Results for crystals of space group C2/m: bulk modulus, minimum optical phonon frequency and volume per atom

We calculated the bulk modulus, minimum optical phonon frequency and volume per atom of 12 crystals of space group C2/m with PET-OMAD-S. The runs were done in UPET 0.3.1. The table below collects the results.

```
crystal      bulk modulus (GPa)  min. optical phonon at Γ (cm⁻¹)  volume per atom (Å³)
Be3Cu                     128.5                              135                 8.642
HfTi2MoC4                 249.0                              146                10.496
Sc5Ga2N7                  204.1                              112                10.672
Ti6C5                     191.1                              266                10.868
Sc3GaIn2N6                192.4                               57                11.400
Zr3MoC4                   237.2                              135                11.930
Zr2Nb4C3                  160.2                              122                14.697
Ag2SbPS4                   81.5                             −214                18.483
AlGaS3                     76.7                              −49                18.653
Hf4CuAu                   125.5                               24                19.073
AlGaSbAs                   68.9                              −83                20.240
HgSn2Pb3Te6                43.7                               20                31.492
```

Among these crystals, the bulk modulus is highest for HfTi2MoC4 (249.0 GPa). It is lowest for HgSn2Pb3Te6 (43.7 GPa). We observe an inverse trend between the volume per atom and the bulk modulus. Exceptions may occur. Compare Zr3MoC4 with Be3Cu. The volume per atom is larger for Zr3MoC4 (11.930 Å³ against 8.642 Å³). The bulk modulus is higher for Zr3MoC4 (237.2 GPa against 128.5 GPa). The 4 crystals that contain carbon have a mean bulk modulus of 209.4 GPa. The remaining crystals average 115.2 GPa. A negative phonon frequency in this table corresponds to an imaginary mode. This result implies that the crystal is not stable in the given structure.